The table that follows reports the minimum optical phonon frequency, mean nearest-neighbour distance, formation energy and density of states near the Fermi level of 6 crystals that contain indium, each calculated with HSE06 in the unnamed code.

| crystal | structure | min. optical phonon at Γ (cm⁻¹) | mean nearest-neighbour distance (Å) | formation energy (eV/atom) | DOS within 0.2 eV of the Fermi level (states/eV per atom) |
|---|---|---|---|---|---|
| InNi3N | Pm-3m | 152.65 | 2.0733 | -0.2035 | 0.2 |
| InAg5 | P-62m | 65.06 | 2.9482 | -0.0549 | 0.2 |
| Y3InN | Pm-3m | 114.92 | 2.5998 | -1.1393 | 0.4 |
| Sc3InN | Pm-3m | 155.85 | 2.4087 | -1.2313 | 0.4 |
| InSn | NiAs type | 71.26 | 3.0931 | 0.1434 | 0.4 |
| InPd5 | P-62m | 80.55 | 2.7979 | -0.4480 | 0.4 |

The highest minimum optical phonon frequency in the table belongs to Sc3InN (155.85 cm⁻¹), and the lowest belongs to InAg5 (65.06 cm⁻¹). Crystals with a higher minimum optical phonon frequency tend to have a smaller mean nearest-neighbour distance. The trend does not hold for Sc3InN and InNi3N. Although the minimum optical phonon frequency of Sc3InN, 155.85 cm⁻¹, is higher than that of InNi3N, 152.65 cm⁻¹, its mean nearest-neighbour distance is larger, at 2.4087 Å against 2.0733 Å. For the 3 crystals that contain nitrogen, the mean minimum optical phonon frequency comes to 141.14 cm⁻¹, against 72.29 cm⁻¹ for all others.